We ran MACE-MPA-0 calculations in MACE for 9 crystals of space group C2. The table gives the resulting shear modulus and formation energy for each of them.

| crystal | shear modulus (GPa) | formation energy (eV/atom) |
|---|---|---|
| TiGe2O6 | 20 | −2.26 |
| Al8Cu3Rh | 42 | −0.32 |
| GaAuGeTe2Se2 | 14 | −0.25 |
| Ga6AsP5 | 42 | −0.42 |
| Na8TiSn3O12 | 52 | −2.02 |
| Si2Ge3SnN8 | 88 | −0.30 |
| Na2AlInSi4O12 | 62 | −2.72 |
| CdCu2GeSe2S2 | 22 | −0.38 |
| Y2Sc2GaInN6 | 69 | −1.11 |

There is no clear connection between the shear modulus and the formation energy of these crystals.